### Crystals that contain indium: density and volume per atom

This record gives calculated density and volume per atom for 10 crystals that contain indium. The calculations were run in the unnamed code with PBEsol. The mean atomic mass column was taken from the formula, not from the calculations.

```
crystal                 density (g/cm³)  volume per atom (Å³)  mean atomic mass (u)
InSe (R3m)                         5.49                 29.32                  96.9
InAs (zinc blende)                 5.59                 28.20                  94.9
InP (CsCl type)                    6.22                 19.44                  72.9
InAgSe2 (chalcopyrite)             5.79                 27.29                  95.2
GaIn7N8 (P3m1)                     6.86                 14.91                  61.6
GaIn3N4 (P3m1)                     6.75                 14.45                  58.8
In2Sb (P6_3/mmc)                   7.41                 26.23                 117.1
Ga3InN4 (Pm)                       6.40                 12.33                  47.5
InSb (zinc blende)                 5.67                 34.63                 118.3
GaInTlAs3 (C222_1)                 6.32                 26.89                 102.3
```

The density was highest for In2Sb (7.41 g/cm³) and lowest for InSe (5.49 g/cm³). Crystals with a higher density generally had a smaller volume per atom. The trend did not hold for In2Sb compared with Ga3InN4. Although In2Sb had the higher density (7.41 g/cm³ versus 6.40 g/cm³), its volume per atom (26.23 Å³) was larger than that of Ga3InN4 (12.33 Å³). Mean atomic masses were 117.1 u for In2Sb and 47.5 u for Ga3InN4. Because density is mean atomic mass divided by volume per atom, these heavier atoms made In2Sb the denser crystal despite its larger volume per atom. Of the entries, 3 contain nitrogen. Their mean density was 6.67 g/cm³, against 6.07 g/cm³ for the others.